The following 9 crystals that contain sulfur were calculated with PET-OMat-S in UPET 0.3.1. The table gives their formation energy, density and mean nearest-neighbour distance.

```
crystal      structure  formation energy (eV/atom)  density (g/cm³)  mean nearest-neighbour distance (Å)
PbS             P6_3mc                       -0.50            7.060                                 2.87
ZnCd3SeS3         Imm2                       -0.66            4.716                                 2.47
Hg4SeS3           Amm2                       -0.14            7.268                                 2.61
Mg2Hg4Te3S3       P3m1                       -0.45            6.038                                 2.65
Cd8Te3Se4S        P3m1                       -0.54            5.329                                 2.71
Zr3TiS8           R-3m                       -1.48            3.504                                 2.51
ZnAu2SnS4        I-42m                       -0.24            6.296                                 2.43
CdHgS2              Cm                       -0.38            5.888                                 2.58
Zn2HgS3             P1                       -0.42            5.831                                 2.37
```

The formation energy mostly increases along with the density, with some exceptions. Compare PbS and CdHgS2: the density is 7.060 g/cm³ for PbS and 5.888 g/cm³ for CdHgS2, so PbS has the higher density. Its formation energy is nevertheless lower, at -0.50 eV/atom against -0.38 eV/atom.